The volume per atom and density of states near the Fermi level below were calculated for 12 crystals that contain magnesium with AM05, using SIESTA. The column of mean atomic mass follows directly from each formula.

```
crystal,structure,volume per atom (Å³),DOS within 0.2 eV of the Fermi level (states/eV per atom),mean atomic mass (u)
MgAu3,Cu3Au type,17.180,0.30,153.80
MgAu,CsCl type,17.554,0.27,110.64
MgPd3,Cu3Au type,14.825,0.91,85.89
MgCuSb,half-Heusler,19.932,0.14,69.87
MgIn,CsCl type,23.234,0.40,69.56
MgPd,CsCl type,15.716,0.41,65.36
MgGeAs2,P3m1,25.965,0.23,61.69
YMg,CsCl type,26.797,1.25,56.61
Mg3Cu2P2S,P4/mmm,15.942,0.41,36.75
Na2Mg3P2S,P4/mmm,19.171,0.19,26.61
LiMg3,Fm-3m,21.372,0.31,19.96
LiMg,CsCl type,20.030,0.41,15.62
```

The density of states near the Fermi level is highest for YMg, at 1.25 states/eV per atom, and lowest for MgCuSb, at 0.14 states/eV per atom. Here mean atomic mass says little about density of states near the Fermi level.